### Degree of spin polarisation near the Fermi level and density of states near the Fermi level of crystals of space group Cmmm

We calculated the degree of spin polarisation near the Fermi level and density of states near the Fermi level of 8 crystals of space group Cmmm with revPBE, using FLEUR. The results are listed below. The geometries used here come from earlier relaxations with PBEsol.

| crystal | degree of spin polarisation (%) | DOS within 0.2 eV of the Fermi level (states/eV per atom) |
|---|---|---|
| NbRuO4 | 24.8 | 0.661 |
| NiCuCl4 | 85.8 | 0.490 |
| MnCuCl4 | 99.9 | 0.491 |
| CoCu3 | 49.6 | 0.659 |
| FeCuCl4 | 2.4 | 0.672 |
| CoAg3 | 58.7 | 0.708 |
| Ni3Pd | 79.1 | 1.572 |
| FeCo | 60.9 | 0.816 |

The degree of spin polarisation near the Fermi level ranges from 2.4 % for FeCuCl4 to 99.9 % for MnCuCl4. No clear trend links the density of states near the Fermi level to the degree of spin polarisation near the Fermi level across these crystals. CoCu3 and FeCuCl4 share almost the same density of states near the Fermi level (0.659 states/eV per atom and 0.672 states/eV per atom). The degree of spin polarisation near the Fermi level still differs clearly, 49.6 % for CoCu3 against 2.4 % for FeCuCl4.